This table covers 16 point defects in crystals that contain oxygen. Its columns hold the distance to the site's neighbours and change in volume per atom, which we obtain from PBEsol calculations in VASP.

| crystal | crystal structure | defect | mean distance to neighbours (Å) | change in volume (%) |
|---|---|---|---|---|
| K2TaNbO6 | Pm | 8.33% P | 2.447 | 9.585 |
| Ba2SiO4 | Pnma | Sn-doped, cell of 28 atoms | 1.948 | 5.154 |
| CoAgO2 | P6_3/mmc | Ge-doped, cell of 32 atoms | 1.921 | 1.721 |
| Ca4As2O | I4/mmm | 10% Sn | 3.215 | 1.519 |
| Ta2O5 | Cmmm | Sn-doped, cell of 28 atoms | 2.054 | 1.162 |
| PbTiO3 | P4mm | Se-doped, cell of 30 atoms | 2.504 | 1.113 |
| CuRhO2 | R-3m | 14.3% Pd | 2.097 | 0.896 |
| InCu3O2 | R-3m | Hg-doped, cell of 24 atoms | 2.805 | 0.556 |
| SiGeO4 | Cmmm | 25% Ga, −2.25% biaxial strain in the (001) plane | 1.910 | 0.435 |
| CuBiSeO | P4/nmm | Co-doped, cell of 32 atoms | 2.601 | 0.204 |
| GeO2 | P4_2/mnm | Al-doped, cell of 24 atoms | 1.896 | -0.312 |
| NaRhO2 | R-3m | 14.3% Ni | 2.078 | -0.627 |
| ScAl2InO6 | R3 | 12.5% Si | 1.818 | -0.678 |
| TiNbO4 | Imm2 | 12.5% N | 1.954 | -0.889 |
| ZnSnO3 | R3c | V-doped, cell of 40 atoms | 1.964 | -1.529 |
| ZrO2 | P2_1/c | Ti-doped, cell of 24 atoms | 2.088 | -1.870 |

Of all entries, K2TaNbO6 with 8.33% P shows the largest change in volume per atom (9.585 %), while Ti-doped ZrO2 shows the smallest change in volume per atom (-1.870 %). The distance to the site's neighbours does not follow the change in volume per atom in any clear way across these crystals.